Using VASP and PBEsol, we calculated the defect formation energy and outward shift of the neighbours for 11 point defects in crystals that contain aluminium, and the table shows the results.

```json
[
  {"crystal": "GaAlP2", "crystal structure": "P3m1", "defect": "Al vacancy (site 1 of 3), cell of 35 atoms", "defect formation energy (eV)": 4.8, "mean outward shift of neighbours (Å)": -0.22},
  {"crystal": "Ta3Al5", "crystal structure": "P4/mmm", "defect": "Al vacancy (next to 8 Al and 4 Ta), cell of 31 atoms", "defect formation energy (eV)": 1.2, "mean outward shift of neighbours (Å)": -0.03},
  {"crystal": "Al3GaSbAs3", "crystal structure": "R3m", "defect": "As-on-Al antisite, cell of 32 atoms", "defect formation energy (eV)": 1.8, "mean outward shift of neighbours (Å)": 0.11},
  {"crystal": "Al3GaAs2N2", "crystal structure": "R3m", "defect": "Al-on-Ga antisite, cell of 32 atoms", "defect formation energy (eV)": -0.6, "mean outward shift of neighbours (Å)": -0.02},
  {"crystal": "Al5Rh4Ir", "crystal structure": "P4/m", "defect": "Al vacancy (next to 8 Rh), cell of 29 atoms", "defect formation energy (eV)": 2.5, "mean outward shift of neighbours (Å)": 0.00},
  {"crystal": "AlPt", "crystal structure": "CsCl type", "defect": "Al-on-Pt antisite, cell of 32 atoms", "defect formation energy (eV)": 3.6, "mean outward shift of neighbours (Å)": 0.09},
  {"crystal": "AlIn2As2N", "crystal structure": "Imm2", "defect": "N vacancy, cell of 29 atoms", "defect formation energy (eV)": 0.4, "mean outward shift of neighbours (Å)": 0.10},
  {"crystal": "Al2TeC", "crystal structure": "R3m", "defect": "C vacancy, cell of 27 atoms", "defect formation energy (eV)": 0.8, "mean outward shift of neighbours (Å)": 0.12},
  {"crystal": "GaAlN2", "crystal structure": "Pm", "defect": "Ga-on-Al antisite (site 2 of 4), cell of 32 atoms", "defect formation energy (eV)": 1.8, "mean outward shift of neighbours (Å)": 0.04},
  {"crystal": "YScAl2N4", "crystal structure": "R-3m", "defect": "Y-on-Al antisite, cell of 32 atoms", "defect formation energy (eV)": 0.4, "mean outward shift of neighbours (Å)": 0.13},
  {"crystal": "Y2Sc2AlN5", "crystal structure": "R-3m", "defect": "Sc vacancy, cell of 29 atoms", "defect formation energy (eV)": 9.9, "mean outward shift of neighbours (Å)": 0.16}
]
```

- Of all the crystals here, the Sc vacancy in Y2Sc2AlN5 has the highest defect formation energy (9.9 eV) and the Al-on-Ga antisite in Al3GaAs2N2 the lowest (-0.6 eV).
- There is no clear trend linking outward shift of the neighbours and defect formation energy among these crystals.
- Among the 3 crystals that contain arsenic, the mean defect formation energy is 0.5 eV. The remaining crystals average 3.1 eV.